# Volume per atom and bulk modulus for a set of crystals of space group C2/m

Below are the volume per atom and bulk modulus of 11 crystals of space group C2/m. All values come from calculations with PET-OMat-S in UPET 0.3.1.

```
crystal     volume per atom (Å³)  bulk modulus (GPa)
Cs3LaLu2S6                 29.76                40.3
ZrTiSn2S8                  23.35                37.7
Cu3AuSn4                   20.61                76.2
CaScGa8                    19.93                56.5
ZnGa4Ni                    17.06                70.7
TiTaAl6                    15.92               118.0
AlGaNi4Re2                 12.61               209.3
Co2NiPt                    12.23               187.3
Zr2Hf2CN3                  12.13               238.7
AlCo2Ni                    11.39               167.2
NbMo5N6                    10.21               334.4
```

As a tendency, a higher bulk modulus goes with a smaller volume per atom. A few crystals may depart from it. Not every pair follows the tendency. AlGaNi4Re2 has the higher bulk modulus (209.3 GPa, compared with 167.2 GPa for AlCo2Ni), yet its volume per atom is larger (12.61 Å³, compared with 11.39 Å³).